Substitution energy, change in volume per atom and distance to the site's neighbours in gallium-doped crystals, computed values

Here you find calculated substitution energy, change in volume per atom and distance to the site's neighbours for 10 gallium-doped crystals. The method is PBEsol, and the program is the unnamed code.

| crystal | crystal structure | defect | substitution energy (eV) | change in volume (%) | mean distance to neighbours (Å) |
|---|---|---|---|---|---|
| Pt2Bi2O7 | Fd-3m | Ga-doped, cell of 44 atoms | -3.117 | -0.690 | 2.019 |
| InAgSe2 | I-42d | Ga-doped, cell of 40 atoms | -0.126 | -1.105 | 2.439 |
| Si3Ge4Sn | I2_12_12_1 | Ga-doped, cell of 32 atoms | 0.040 | 0.497 | 2.441 |
| Cd4TeS3 | R-3m | Ga-doped, cell of 32 atoms | 0.238 | -0.699 | 2.615 |
| MnAlFe2 | Immm | Ga-doped, +0.75% biaxial strain in the (100) plane, cell of 32 atoms | 0.356 | 0.021 | 2.435 |
| CaSb2 | Cmcm | Ga-doped, cell of 24 atoms | 0.430 | -0.233 | 3.052 |
| ZnCdHg2Te4 | I-4 | Ga-doped, cell of 32 atoms | 0.723 | -0.037 | 2.714 |
| Hf5Si3 | P6_3/mcm | Ga-doped, cell of 32 atoms | 0.761 | 0.468 | 2.885 |
| HgZnTe2 | R3m | Ga-doped, cell of 28 atoms | 0.842 | 1.334 | 2.773 |
| Co3PtSi4 | R3 | Ga-doped, cell of 32 atoms | 3.348 | 2.504 | 2.642 |

Compare the distance to the site's neighbours and substitution energy columns. Mostly, where the distance to the site's neighbours is larger, the substitution energy is higher too. Not all crystals follow it. Ga-doped CaSb2 has a larger distance to the site's neighbours than Ga-doped Co3PtSi4, 3.052 Å versus 2.642 Å. Its substitution energy, however, is lower: 0.430 eV versus 3.348 eV.

Ga-doped CaSb2 has the largest distance to the site's neighbours in the table, with 3.052 Å. Ga-doped Pt2Bi2O7 has the smallest distance to the site's neighbours, with 2.019 Å. The distance to the site's neighbours of Ga-doped Cd4TeS3 is 2.615 Å. That of Ga-doped Co3PtSi4 is 2.642 Å, almost the same. Still, their substitution energy values differ clearly: 0.238 eV and 3.348 eV. Each defect is neutral. Its energy counts atoms that are exchanged with the pure elements.